Below are PBEsol values of linear thermal expansion coefficient at 300 K, Grüneisen parameter and mean nearest-neighbour distance for 9 crystals that contain palladium, all calculated with VASP.

| crystal | structure | linear thermal expansion at 300 K (×10⁻⁶/K) | Grüneisen parameter at 300 K | mean nearest-neighbour distance (Å) |
|---|---|---|---|---|
| K2PdC2 | P-3m1 | 21.14 | 1.164 | 2.0978 |
| Cs2PdC2 | P-3m1 | 20.39 | 1.226 | 2.2154 |
| TaPdSi | Pnma | 7.71 | 2.010 | 2.4842 |
| Cu6AuPd | Fm-3m | 12.98 | 2.141 | 2.6055 |
| VPd2 | Immm | 9.45 | 2.187 | 2.6622 |
| CuPd3 | Cu3Au type | 11.02 | 2.201 | 2.6932 |
| Li2InPd | F-43m | 17.56 | 1.500 | 2.7323 |
| InPd | CsCl type | 17.07 | 2.952 | 2.8135 |
| YPd2Sn | Heusler | 18.64 | 3.196 | 2.8983 |

A larger Grüneisen parameter mostly goes with a larger mean nearest-neighbour distance, though not in every case. Compared with Li2InPd, Cu6AuPd has a larger Grüneisen parameter (2.141 versus 1.500) and yet a smaller mean nearest-neighbour distance (2.6055 Å versus 2.7323 Å). The largest mean nearest-neighbour distance in the table belongs to YPd2Sn (2.8983 Å), the smallest mean nearest-neighbour distance to K2PdC2 (2.0978 Å).